## Computed values of change in volume per atom and distance to the site's neighbours for antimony-doped crystals

For this report, the change in volume per atom and distance to the site's neighbours of 16 antimony-doped crystals were calculated with r2SCAN using VASP 6.6.1, and the results are collected in the following table.

```
crystal     crystal structure                      defect  change in volume (%)  mean distance to neighbours (Å)
PbO2                     Pbcn  Sb-doped, cell of 24 atoms                  -0.7                             2.02
HgTe                 wurtzite  Sb-doped, cell of 36 atoms                  -0.4                             2.73
BeTe              zinc blende  Sb-doped, cell of 32 atoms                  -0.3                             2.42
Pd5SnP                 P4/mmm  Sb-doped, cell of 28 atoms                   0.3                             2.86
ZrSnSe2S2                  Cc  Sb-doped, cell of 24 atoms                   0.3                             2.68
Au5Sn                     R32  Sb-doped, cell of 24 atoms                   0.3                             2.99
Cd2TeSe                  P3m1  Sb-doped, cell of 36 atoms                   0.9                             2.77
Pt                        fcc  Sb-doped, cell of 27 atoms                   1.0                             2.80
TiPN3                    Amm2  Sb-doped, cell of 30 atoms                   1.2                             2.03
IrRuO4                P-42_1m  Sb-doped, cell of 24 atoms                   1.4                             2.00
Ag3PS4                 Pmn2_1  Sb-doped, cell of 32 atoms                   1.4                             2.52
BeCdGe2As4                I-4  Sb-doped, cell of 40 atoms                   1.7                             2.70
Si2Ge                      Pm  Sb-doped, cell of 24 atoms                   2.1                             2.59
Al4As2PN                   Cm  Sb-doped, cell of 32 atoms                   2.5                             2.56
Ir2P             antifluorite  Sb-doped, cell of 24 atoms                   3.5                             2.56
MgHg2Te2S                P3m1  Sb-doped, cell of 24 atoms                   3.7                             2.50
```

At 3.7 %, the change in volume per atom of Sb-doped MgHg2Te2S is the largest in the table, whereas Sb-doped PbO2 has the smallest change in volume per atom, with -0.7 %. Knowing the distance to the site's neighbours of a crystal in this table does not give a clear indication of its change in volume per atom. Sb-doped PbO2 and Sb-doped TiPN3 have nearly the same distance to the site's neighbours (2.02 Å and 2.03 Å), but their change in volume per atom differs clearly, being -0.7 % for Sb-doped PbO2 and 1.2 % for Sb-doped TiPN3.